## Heat capacity at 300 K and basal-plane lattice thermal conductivity at 300 K of crystals of space group R-3m that contain oxygen

Calculations with PBEsol, performed in VASP, provide the heat capacity at 300 K and basal-plane lattice thermal conductivity at 300 K of the 6 crystals of space group R-3m that contain oxygen gathered in the following table.

<table>
<tr><th>crystal</th><th>isobaric heat capacity at 300 K (J/(K·mol of atoms))</th><th>basal-plane lattice thermal conductivity at 300 K (W/(m K))</th></tr>
<tr><td>KLaO2</td><td>22.89</td><td>6.0</td></tr>
<tr><td>SrHgO2</td><td>21.53</td><td>9.3</td></tr>
<tr><td>KScO2</td><td>21.05</td><td>10.5</td></tr>
<tr><td>GaAgO2</td><td>20.17</td><td>19.5</td></tr>
<tr><td>NaCoO2</td><td>18.87</td><td>46.2</td></tr>
<tr><td>CuRhO2</td><td>18.70</td><td>68.2</td></tr>
</table>

Sorting the crystals by heat capacity at 300 K gives exactly the reverse of the order by basal-plane lattice thermal conductivity at 300 K. At one end of the range stands CuRhO2, with a basal-plane lattice thermal conductivity at 300 K of 68.2 W/(m K), and at the other KLaO2, with 6.0 W/(m K).